**Values of minimum optical phonon frequency, transverse speed of sound and shear modulus in crystals that contain nitrogen**

The minimum optical phonon frequency, transverse speed of sound and shear modulus in this table rest on calculations with PET-MAD-S 1.6 in UPET and cover 9 crystals that contain nitrogen.

| crystal | structure | min. optical phonon at Γ (cm⁻¹) | transverse speed of sound (km/s) | shear modulus (GPa) |
|---|---|---|---|---|
| Mg4TiN4 | P-43m | 217.6 | 5.2 | 82.8 |
| Al5GaN6 | P31m | 211.7 | 5.7 | 123.7 |
| TiNb3N4 | Imm2 | 207.5 | 5.4 | 214.4 |
| Si3N4 | P6_3/m | 176.8 | 6.2 | 122.7 |
| Ti2NbCN2 | I4/mmm | 170.9 | 5.1 | 160.8 |
| Zr2NbCN2 | Imm2 | 146.3 | 4.4 | 141.1 |
| Li4BrN | R-3m | 116.8 | 3.5 | 29.3 |
| In2BAsN2 | Imm2 | 102.2 | 2.7 | 45.9 |
| Ca2AuN | R3m | 82.6 | 2.3 | 31.6 |

A higher transverse speed of sound generally goes along with a higher minimum optical phonon frequency in this table, although the trend is not strict. Si3N4 runs against this trend. Its transverse speed of sound is higher than that of Mg4TiN4 (6.2 km/s against 5.2 km/s), yet its minimum optical phonon frequency is lower (176.8 cm⁻¹ against 217.6 cm⁻¹). Averaged over the 3 crystals that contain titanium, the minimum optical phonon frequency is 198.7 cm⁻¹. The remaining crystals average 139.4 cm⁻¹.